# Crystals that contain oxygen: minimum optical phonon frequency and band gap

Minimum optical phonon frequency and band gap of 18 crystals that contain oxygen, from HSE06 calculations in the unnamed code.

| crystal | min. optical phonon at Γ (cm⁻¹) | band gap (eV) |
|---|---|---|
| NiAgO2 (R-3m) | -1290.00 | 0.00 |
| TiGeN2O (Cc) | 136.47 | 3.99 |
| La2CdSiO6 (R-3) | 94.43 | 5.51 |
| ScWO4 (Cmmm) | 118.57 | 0.00 |
| YTaO4 (Cmc2_1) | 75.24 | 5.20 |
| CsNbO3 (P4mm) | 82.89 | 3.07 |
| La2ScInO6 (R-3) | -76.46 | 6.01 |
| BaNaNb2O6 (P4/mmm) | 54.26 | 0.00 |
| Ba2ZrTaO6 (Fm-3m) | 108.47 | 0.00 |
| KNbO3 (P4mm) | -124.91 | 2.95 |
| NbO2 (I4_1/a) | 75.68 | 1.47 |
| Ca2SiO4 (I4/mmm) | 197.87 | 6.15 |
| La2AlInO6 (R-3) | 46.07 | 5.93 |
| LiNbO3 (R3c) | 154.00 | 5.13 |
| CaCo2O6 (P-31m) | -1332.40 | 0.00 |
| MnSnO3 (R-3) | 137.11 | 2.26 |
| InWO4 (Cmmm) | 97.63 | 0.00 |
| GeO2 (Pbcn) | 200.48 | 4.06 |

Averaged over the 3 crystals that contain lanthanum, band gap is 5.82 eV. The remaining crystals average 2.29 eV. Minimum optical phonon frequency shows no clear dependence on band gap among these crystals. In this table, a negative phonon frequency stands for an imaginary one, which shows that the structure is unstable as given.